### Calculated mean nearest-neighbour distance and density of crystals of three elements

For 16 crystals of three elements, we collect here the mean nearest-neighbour distance and density as calculated with PET-OMat-S+D3(BJ) using UPET. Unlike the other columns, the mean atomic mass comes from the formula alone rather than from the calculations.

| crystal | structure | mean atomic mass (u) | mean nearest-neighbour distance (Å) | density (g/cm³) |
|---|---|---|---|---|
| K3HI2 | P4/mmm | 62.0 | 3.09 | 2.48 |
| BiTeCl | P6_3mc | 124.0 | 2.98 | 6.30 |
| Na2CdSe2 | Ibam | 63.3 | 2.75 | 4.16 |
| Na4HgP2 | R-3m | 50.6 | 2.67 | 3.35 |
| Hg2TeS | P-4m2 | 140.2 | 2.66 | 7.66 |
| SnSeS | Pm | 76.6 | 2.63 | 5.23 |
| Ga3In2As5 | R3m | 81.3 | 2.50 | 5.36 |
| Al2Ga3As5 | Imm2 | 63.8 | 2.46 | 4.63 |
| W2SeS3 | P-6m2 | 90.5 | 2.43 | 8.26 |
| AlInP2 | P-4m2 | 50.9 | 2.42 | 3.73 |
| Ga2InP3 | C222 | 57.9 | 2.40 | 4.39 |
| SrAl2S4 | Cccm | 38.5 | 2.37 | 2.80 |
| SrSnO3 | Pnma | 50.9 | 2.17 | 6.25 |
| InAlN2 | Cm | 42.5 | 1.96 | 5.48 |
| Al2SiO5 | Cmcm | 20.3 | 1.78 | 3.60 |
| Si3GeO8 | P3 | 23.7 | 1.63 | 2.45 |

The density spans from 2.45 g/cm³ for Si3GeO8 up to 8.26 g/cm³ for W2SeS3. Broadly, crystals with a higher density also tend to have a higher mean atomic mass. InAlN2 does not fit this tendency: its density is higher than that of K3HI2 (5.48 g/cm³ against 2.48 g/cm³), yet its mean atomic mass is lower (42.5 u against 62.0 u). Density is mean atomic mass divided by volume per atom, so K3HI2 can be less dense than InAlN2 despite its heavier atoms. Those atoms simply take up more room, at 41.46 Å³ per atom compared with 12.86 Å³. Of the crystals in the table, 4 contain sulfur. Their mean density is 5.99 g/cm³, against 4.35 g/cm³ for the others. BiTeCl and SrSnO3 have nearly the same density (6.30 g/cm³ and 6.25 g/cm³), yet their mean atomic mass values differ clearly, at 124.0 u and 50.9 u.